Band gaps of crystals of space group P-4m2

Below are the band gaps of 16 crystals of space group P-4m2. The values are results of PBE calculations carried out with GPAW. Before the calculations, the structures were relaxed using r2SCAN. Unlike the other columns, the mean atomic mass is not calculated but taken from the formula. The band gaps obtained with PBE are generally smaller than those from measurements.

| crystal | band gap (eV) | mean atomic mass (u) |
|---|---|---|
| ZrTi3Se8 | 0.00 | 72.2 |
| Si2GeC | 0.00 | 35.2 |
| GePb2C | 0.00 | 124.8 |
| GePb4C3 | 0.00 | 117.2 |
| Ga3InSb4 | 0.00 | 101.4 |
| GaInAs2 | 0.00 | 83.6 |
| Li4Ag2BiSb | 0.00 | 71.8 |
| Cd2TeSe | 0.49 | 107.8 |
| Ag2BrCl | 1.16 | 82.8 |
| ZrSiO4 | 2.25 | 30.6 |
| ZrTiO4 | 2.42 | 33.8 |
| Hf4SiGeSn2O16 | 3.31 | 54.5 |
| Si3SnO8 | 3.62 | 27.6 |
| Zr2Hf4SiGeO16 | 3.91 | 52.2 |
| ZrSi3O8 | 4.66 | 25.3 |
| Si3GeO8 | 4.86 | 23.7 |

A higher mean atomic mass usually goes together with a smaller band gap in this table. This does not hold for Ag2BrCl and Si2GeC: Ag2BrCl has the higher mean atomic mass of the two, 82.8 u compared with 35.2 u, while its band gap of 1.16 eV is larger than the 0.00 eV of Si2GeC. The 7 crystals that contain oxygen have a mean band gap of 3.58 eV. For the others, the mean is 0.18 eV.